# Shear modulus and lattice thermal conductivity at 300 K of crystals that contain gallium

The table lists the shear modulus and lattice thermal conductivity at 300 K of 12 crystals that contain gallium, calculated with PBEsol in the unnamed code.

| crystal | structure | shear modulus (GPa) | lattice thermal conductivity at 300 K (W/(m K)) |
|---|---|---|---|
| Ga2InSbAs2 | P3m1 | 30 | 7.2 |
| GaAs | zinc blende | 43 | 37.7 |
| GaAlAs2 | P3m1 | 40 | 30.7 |
| Al4GaN5 | I-4 | 116 | 94.7 |
| Ga7Sb2As2P3 | R3m | 41 | 14.7 |
| Al4GaP5 | I-4 | 47 | 35.6 |
| GaIn4As2P3 | Imm2 | 32 | 17.4 |
| Ga3InSb2As2 | P3m1 | 31 | 14.7 |
| Ga3In2As2P3 | R3m | 38 | 16.6 |
| Al2GaSbAs2 | P3m1 | 35 | 22.8 |
| GaB2SbAs2 | P3m1 | 69 | 46.1 |
| AlGa2AsP2 | Imm2 | 47 | 35.6 |

In general, the shear modulus is higher where the lattice thermal conductivity at 300 K is higher. Al2GaSbAs2 and Ga7Sb2As2P3 do not follow this trend. Al2GaSbAs2 has the higher lattice thermal conductivity at 300 K (22.8 W/(m K) against 14.7 W/(m K)), but its shear modulus is lower (35 GPa against 41 GPa). With 116 GPa, the shear modulus of Al4GaN5 is the highest in the set. With 30 GPa, that of Ga2InSbAs2 is the lowest. Grouping the table by whether the crystals contain indium gives a mean shear modulus of 33 GPa for those 4 crystals and 55 GPa for the others.